**Crystals that contain phosphorus and their calculated maximum atomic spin moments**

For 10 crystals that contain phosphorus, the maximum atomic spin moments were calculated with HSE06, using VASP, and the results are collected in the table. The structures used here had been relaxed beforehand with a different method, rev-vdW-DF2. The mean atomic mass in the table is not a calculated result but follows directly from the formula.

```
crystal             mean atomic mass (u)  max. spin moment of an atom (μB)
NiGeP2Se6 (C2)                        67                              1.45
NiSnP2Se6 (C2)                        71                              1.46
LiCoPO4 (R-3)                         23                              2.70
LiCoPO4 (I-4)                         23                              2.71
LiCoPO4 (Pnma)                        23                              2.74
CrPCl (P3m1)                          39                              2.91
FePS3 (C2/m)                          37                              3.51
FeNiP2S6 (C2)                         37                              3.52
MnPTe3 (C2/m)                         94                              3.81
Mn2As3P2Cl3 (P31m)                    50                              4.34
```

No crystal here exceeds Mn2As3P2Cl3 in maximum atomic spin moment, which reaches 4.34 μB, and none falls below NiGeP2Se6, which comes to 1.45 μB. Sorting by maximum atomic spin moment does not put the mean atomic mass values into any recognisable order. The 3 crystals that contain nickel have a mean maximum atomic spin moment of 2.14 μB, the others one of 3.25 μB.